# Values of Young's modulus, mean nearest-neighbour distance and elastic constant C44 across crystals that contain boron

The table below lists the Young's modulus, mean nearest-neighbour distance and elastic constant C44 of 10 crystals that contain boron, all calculated with MACE-MPA-0 in MACE.

| crystal | Young's modulus (GPa) | mean nearest-neighbour distance (Å) | C44 (GPa) |
|---|---|---|---|
| Al3B2As3P2 (R3m) | 95.00 | 2.21 | 31 |
| ZrMnB2O6 (R-3) | 168.42 | 1.55 | 59 |
| Co21Ni2B6 (Fm-3m) | 254.73 | 2.11 | 103 |
| NbV2B2C (P-3m1) | 389.36 | 2.16 | 204 |
| Al3B2Sb2As3 (R3m) | 82.93 | 2.35 | 29 |
| ZrHfB2 (P4/mmm) | 207.21 | 2.44 | 51 |
| YBO3 (cubic perovskite) | 364.62 | 1.90 | 249 |
| Al6GaBAs8 (P3m1) | 85.41 | 2.41 | 26 |
| BN (rock salt) | 519.79 | 1.74 | 623 |
| B5Sb2AsP2 (R3m) | 153.21 | 2.05 | 51 |

No crystal in the table has a mean nearest-neighbour distance above that of ZrHfB2 (2.44 Å) or below that of ZrMnB2O6 (1.55 Å). Where the elastic constant C44 is higher, the mean nearest-neighbour distance is usually smaller.

For NbV2B2C and ZrMnB2O6 the rule breaks down. The elastic constant C44 is 204 GPa for NbV2B2C and 59 GPa for ZrMnB2O6, while the mean nearest-neighbour distance is 2.16 Å for NbV2B2C and 1.55 Å for ZrMnB2O6, so the mean nearest-neighbour distance of NbV2B2C is larger. A further exception comes from comparing ZrHfB2 with Al3B2Sb2As3. For elastic constant C44, ZrHfB2 reaches 51 GPa and Al3B2Sb2As3 reaches 29 GPa, so the elastic constant C44 of ZrHfB2 is higher. Even so, the mean nearest-neighbour distance of ZrHfB2 (2.44 Å) is larger than that of Al3B2Sb2As3 (2.35 Å).